# A data brief on crystals that contain nickel: density and volume per atom

The density and volume per atom shown for the following 12 crystals that contain nickel were obtained by calculation, with CHGNet 0.3.0 as the method and the chgnet package as the code. The mean atomic mass in the table follows from the chemical formula alone.

\begin{tabular}{lrrrr}
\hline
crystal & structure & density (g/cm³) & volume per atom (Å³) & mean atomic mass (u) \\
\hline
NiTe & NiAs type & 8.391 & 18.433 & 93.15 \\
FeNiB2 & Pmn2\_1 & 7.049 & 8.019 & 34.04 \\
NiCu & P-3m1 & 9.033 & 11.236 & 61.12 \\
CoNi2Si6 & I4/mmm & 4.882 & 13.033 & 38.31 \\
NiRu3 & Pmm2 & 11.315 & 13.278 & 90.48 \\
NiRu & CsCl type & 10.538 & 12.587 & 79.88 \\
NiPtSi2 & P2\_1 & 9.214 & 13.965 & 77.49 \\
NiCu & P4/mmm & 9.034 & 11.234 & 61.12 \\
Cs2NiAuF6 & Fm-3m & 6.211 & 16.989 & 63.55 \\
NiB & Pnma & 7.211 & 8.003 & 34.75 \\
Co2NiRhP2 & P-62m & 8.102 & 11.663 & 56.90 \\
Ni3Pd & P4/mmm & 9.765 & 12.009 & 70.62 \\
\hline
\end{tabular}

Among these crystals, NiTe has the largest volume per atom (18.433 Å³) and NiB the smallest (8.003 Å³). As a rule, the volume per atom is larger where the mean atomic mass is higher, though the trend is not strict. Compare NiRu with Cs2NiAuF6: the mean atomic mass is 79.88 u for NiRu and 63.55 u for Cs2NiAuF6, so NiRu has the higher mean atomic mass. Its volume per atom, however, is smaller, 12.587 Å³ against 16.989 Å³.